## Crystals that contain hafnium and their shear modulus and minimum optical phonon frequency

Each row is one of 9 crystals that contain hafnium, and the columns give its shear modulus and minimum optical phonon frequency as calculated with MACE-MPA-0 using MACE 0.3.16.

```
crystal,shear modulus (GPa),min. optical phonon at Γ (cm⁻¹)
HfTiSi4 (Amm2),108,131.2
HfTa2C3 (I4/mmm),231,125.6
ZrHfSi4 (Amm2),106,118.6
ZrHf2TiN4 (C2/m),134,95.6
HfWGeC (R3m),63,86.9
ZrHfIrP (Pm),68,77.6
Hf2NbMoC4 (Cmm2),56,74.0
Sr3Hf2NbO9 (P4/mmm),89,-38.4
KHf2BiO6 (P4/mmm),65,-160.2
```

Among these crystals, KHf2BiO6 has the lowest minimum optical phonon frequency (-160.2 cm⁻¹) and HfTiSi4 the highest (131.2 cm⁻¹). Compare the minimum optical phonon frequency and shear modulus columns: a higher minimum optical phonon frequency tends to go with a higher shear modulus. Sr3Hf2NbO9 and HfWGeC break the rule: HfWGeC has a higher minimum optical phonon frequency (86.9 cm⁻¹ against -38.4 cm⁻¹) and still a lower shear modulus (63 GPa against 89 GPa).

When a phonon frequency in the table is negative, it is really imaginary. The structure is then not stable in the form given. Keep in mind that such calculations cannot show whether every one of these crystals can be made, and some are known only on paper.